## Crystals that contain titanium: effective electron mass and minimum direct gap

For 6 crystals that contain titanium I computed the effective electron mass and minimum direct gap using vdW-DF-C09 as implemented in SIESTA 5.4.2. The values are collected below. Before these calculations I relaxed the structures with PBE.

```
crystal        structure  electron mass (mₑ)  minimum direct gap (eV)
Hf3TiS8            P-4m2                 0.2                     0.33
TiO2                Pbca                 1.7                     2.31
NaLaTi4Pb2O12      P-42m                 0.7                     1.78
Ba2ZrTiO6         P4/mmm                 0.6                     2.24
Ba3Ti2SnO9          Pmm2                 0.7                     2.26
Ba2CaTi3O9        P4/mmm                 0.6                     2.02
```

The minimum direct gap ranges from 0.33 eV for Hf3TiS8 to 2.31 eV for TiO2. There is a tendency for the minimum direct gap to be larger in crystals whose effective electron mass is larger, but it does not hold for every pair. NaLaTi4Pb2O12 does not fit this: its effective electron mass is larger than that of Ba2ZrTiO6 (0.7 mₑ against 0.6 mₑ), yet its minimum direct gap is smaller (1.78 eV against 2.24 eV).